### Computed density of states near the Fermi level and density of crystals of three elements

The following data cover 12 crystals of three elements. For each, the table gives the density of states near the Fermi level and density, calculated with LDA in Quantum ESPRESSO. The densities here are likely slightly too high, because LDA usually gives volumes a little smaller than measured.

\begin{tabular}{lrrr}
\hline
crystal & structure & DOS within 0.2 eV of the Fermi level (states/eV per atom) & density (g/cm³) \\
\hline
HfTi2C3 & I4/mmm & 0.1 & 8.1 \\
NaInSi & P4/nmm & 0.2 & 4.0 \\
YCuO3 & cubic perovskite & 0.2 & 6.6 \\
MgPdSb & half-Heusler & 0.4 & 7.0 \\
Cu2NCl & C2 & 0.4 & 5.4 \\
Ti2TaSi2 & P4/mbm & 0.4 & 7.6 \\
YPd2Si2 & I4/mmm & 0.5 & 7.3 \\
NbAl2Ir & P4/mmm & 0.5 & 9.6 \\
YRh3B & Pm-3m & 0.7 & 9.7 \\
Hf2Al3Au & R-3m & 0.7 & 10.6 \\
HfCrMo2 & P2/m & 0.8 & 11.6 \\
CdNiPd2 & Pmm2 & 1.0 & 11.3 \\
\hline
\end{tabular}

The highest density in the table belongs to HfCrMo2 (11.6 g/cm³). The lowest density belongs to NaInSi (4.0 g/cm³). The density of states near the Fermi level and the density tend to go together here. Where the density of states near the Fermi level is higher, the density is mostly higher as well.

Compare Cu2NCl with HfTi2C3: the density of states near the Fermi level of Cu2NCl is higher (0.4 states/eV per atom against 0.1 states/eV per atom), while its density is lower (5.4 g/cm³ against 8.1 g/cm³). This runs against the tendency. For the 3 crystals that contain silicon, the mean density comes to 6.3 g/cm³. The remaining crystals give a mean of 8.9 g/cm³.